**Density, mean nearest-neighbour distance and formation energy across crystals of space group I4/mmm**

What follows is a table of 6 crystals of space group I4/mmm. The density, mean nearest-neighbour distance and formation energy in it were calculated at the PBE+D3 level with VASP.

<table>
<tr><th>crystal</th><th>density (g/cm³)</th><th>mean nearest-neighbour distance (Å)</th><th>formation energy (eV/atom)</th></tr>
<tr><td>Cd3Br4F2</td><td>4.195</td><td>2.4458</td><td>-1.258</td></tr>
<tr><td>Cd3Cl4F2</td><td>3.423</td><td>2.3618</td><td>-1.350</td></tr>
<tr><td>La2Cu2PbO6</td><td>7.869</td><td>2.1301</td><td>-1.968</td></tr>
<tr><td>BaLa2Cu2O6</td><td>6.821</td><td>2.1445</td><td>-2.259</td></tr>
<tr><td>SrLa2Cu2O6</td><td>6.635</td><td>2.1249</td><td>-2.316</td></tr>
<tr><td>CaLa2Cu2O6</td><td>6.396</td><td>2.1059</td><td>-2.344</td></tr>
</table>

The highest formation energy in the table belongs to Cd3Br4F2 (-1.258 eV/atom). The lowest belongs to CaLa2Cu2O6 (-2.344 eV/atom). On the whole, formation energy and mean nearest-neighbour distance rise together here. Where the formation energy is higher, the mean nearest-neighbour distance is usually larger as well. Compare La2Cu2PbO6 with BaLa2Cu2O6. Although La2Cu2PbO6 has the higher formation energy, -1.968 eV/atom against -2.259 eV/atom, its mean nearest-neighbour distance of 2.1301 Å is smaller than that of BaLa2Cu2O6, 2.1445 Å. The formation energy climbs step by step along CaLa2Cu2O6 -2.344 eV/atom, SrLa2Cu2O6 -2.316 eV/atom, BaLa2Cu2O6 -2.259 eV/atom, where only one element changes down a single group.

These numbers do not show which of the crystals can be made. Some of them have so far only been described on paper.